# Calculated electron affinity and minimum direct gap of films with (100) faces

For 9 films with (100) faces, the electron affinity and minimum direct gap given below were calculated with HSE06, using VASP 6.6.1.

```
crystal,crystal structure,film,electron affinity (eV),minimum direct gap (eV)
HfO2(100),P2_1/c,15.1 Å,3.00,5.296
TeO2(100),P4_12_12,7.3 Å,2.30,4.280
Ga2O3(100),Pbcn,11.0 Å,3.48,4.102
SrAlGaSe4(100),P4/nbm,3.8 Å,3.00,3.464
ZnGeO3(100),Pnma,10.1 Å,4.29,3.425
Zn2GaNO2(100),Cmc2_1,14.4 Å,3.52,2.778
SrS3(100),Aea2,6.7 Å,3.03,2.291
Ba2HfSe4(100),I4/mmm,12.8 Å,3.48,1.651
Sr2MgSb2(100),Cmc2_1,9.5 Å,2.86,1.068
```

The minimum direct gap does not vary in any consistent way with the electron affinity among these crystals. Although their electron affinity is almost equal, 3.00 eV for HfO2(100) and 3.03 eV for SrS3(100), the two differ clearly in minimum direct gap: 5.296 eV against 2.291 eV.